**Table of mean nearest-neighbour distance and net spin moment per atom for crystals that contain titanium**

The table lists the mean nearest-neighbour distance and net spin moment per atom of 9 crystals that contain titanium, all calculated with PBEsol in Quantum ESPRESSO.

```
crystal             mean nearest-neighbour distance (Å)  net moment per atom (μB)
KTiPBr (R3m)                                       2.70                     0.250
TiCl2 (fluorite)                                   2.65                     0.667
La3TiO6 (P-62m)                                    2.12                     0.070
TiCrCN (Cm)                                        2.05                     0.000
Ca2TiMnO6 (P4/mmm)                                 2.03                     0.300
TiFeO3 (Pnma)                                      1.97                     0.800
TiNbV2O8 (Immm)                                    1.94                     0.249
TiVO4 (Cmmm)                                       1.92                     0.167
TiNbV2O8 (Cmm2)                                    1.91                     0.250
```

Here the mean nearest-neighbour distance gives no clear guide to the net spin moment per atom. TiFeO3 and TiNbV2O8 (Immm) have nearly the same mean nearest-neighbour distance, 1.97 Å and 1.94 Å, yet their net spin moment per atom differs clearly: 0.800 μB against 0.249 μB. Of all entries, KTiPBr shows the largest mean nearest-neighbour distance (2.70 Å), while TiNbV2O8 (Cmm2) shows the smallest mean nearest-neighbour distance (1.91 Å).